For 11 point defects in crystals that contain selenium, distance to the site's neighbours and change in volume per atom were calculated with SevenNet-l3i5+D3(BJ) in SevenNet and are tabulated below.

\begin{tabular}{lrrrr}
\hline
crystal & crystal structure & defect & mean distance to neighbours (Å) & change in volume (\%) \\
\hline
InSe & R3m & Mn-doped, cell of 28 atoms & 2.585 & -0.76 \\
Ga3InSe2S2 & P3m1 & P-doped, cell of 32 atoms & 2.311 & -0.05 \\
Al2Ga2Se3S & P3m1 & Cl-doped, cell of 48 atoms & 2.561 & 0.09 \\
HfSnSeS3 & P3m1 & Zr-doped, cell of 24 atoms & 2.624 & 0.14 \\
W2Mo2Se3S5 & P3m1 & Cl-doped, cell of 36 atoms & 2.492 & 0.17 \\
Ga2In2Se3S & P3m1 & 16.7\% As & 2.428 & 0.52 \\
W4SeS7 & Pm & 7.14\% P & 2.410 & 0.55 \\
GaIn3Te2Se2 & P3m1 & Pb-doped, cell of 32 atoms & 2.889 & 1.00 \\
Sn2Se3S & P3m1 & Bi-doped, cell of 24 atoms & 2.896 & 1.08 \\
In2TeSe & R3m & Bi-doped, cell of 28 atoms & 2.921 & 1.14 \\
Sn4Se3S5 & Pm & I-doped, cell of 24 atoms & 3.044 & 3.26 \\
\hline
\end{tabular}

Values of change in volume per atom run from -0.76 % (Mn-doped InSe) up to 3.26 % (I-doped Sn4Se3S5). Crystals whose change in volume per atom is larger tend to have a larger distance to the site's neighbours as well.

One case against the tendency is W4SeS7 with 7.14% P versus Mn-doped InSe: change in volume per atom 0.55 % against -0.76 %, but distance to the site's neighbours 2.410 Å against 2.585 Å, so the distance to the site's neighbours of W4SeS7 with 7.14% P is smaller. Crystals that contain tin (3 in all) average 1.49 % in change in volume per atom, against 0.33 % for the remaining ones.